**Calculated band gaps of crystals of space group I-42m**

I've put the band gaps of 11 crystals of space group I-42m into the table below. The figures come from PBE calculations run in Quantum ESPRESSO. Unlike the other values, the mean atomic mass does not depend on the calculations, only on the formula.

| crystal | mean atomic mass (u) | band gap (eV) |
|---|---|---|
| ZrTiNb2O8 | 37.74 | 0.000 |
| Zr2HfNbO8 | 48.49 | 0.000 |
| Ga4SbAs3 | 78.18 | 0.000 |
| GeFe2O4 | 35.47 | 0.000 |
| In2SbAs | 106.58 | 0.000 |
| Al8Bi2SbAs5 | 70.64 | 0.427 |
| Si7Sn | 39.41 | 0.456 |
| ZnGa2Te4 | 102.18 | 0.495 |
| KLaSn2O6 | 51.14 | 1.395 |
| LiLaTi2O6 | 33.76 | 2.104 |
| BaZr2SnO6 | 53.45 | 2.736 |

The 3 crystals that contain tin have a mean band gap of 1.529 eV, compared with 0.378 eV for the rest. Comparing mean atomic mass with band gap across these crystals, I find no recognisable pattern.